## Screening of films that contain boron by ionisation energy and electron affinity

This table brings together the ionisation energy and electron affinity of 10 films that contain boron. The numbers come from calculations with LDA in CP2K 2026.2. All calculations start from structures relaxed earlier with PBEsol.

| crystal | crystal structure | film | ionisation energy (eV) | electron affinity (eV) |
|---|---|---|---|---|
| B4PN3(010) | Cm | 4.1 Å | 6.39 | 4.859 |
| GaBAs2(11-20) | R3m | 3.7 Å | 5.56 | 4.149 |
| AlBN2(010) | Pmc2_1 | 15.0 Å | 5.44 | 3.372 |
| BPC2(110) | – | 11 Å, B at the surface | 5.22 | 4.823 |
| Al2B3P5(010) | Cm | 5.1 Å | 5.21 | 5.079 |
| B2AsN(010) | C2/m | 6.6 Å | 5.17 | 4.806 |
| GaBSbN(11-20) | R3m | 3.5 Å | 5.06 | 3.612 |
| B2PN(11-20) | P3m1 | 8.6 Å | 4.94 | 4.163 |
| InB3P4C8(110) | – | 11 Å, In at the surface | 4.79 | 4.681 |
| AlBSbN(11-20) | R3m | 6.8 Å | 4.53 | 4.193 |

The electron affinity does not follow the ionisation energy in any obvious way here. Averaged over the 5 crystals that contain phosphorus, the electron affinity is 4.721 eV. For the others it is 4.026 eV.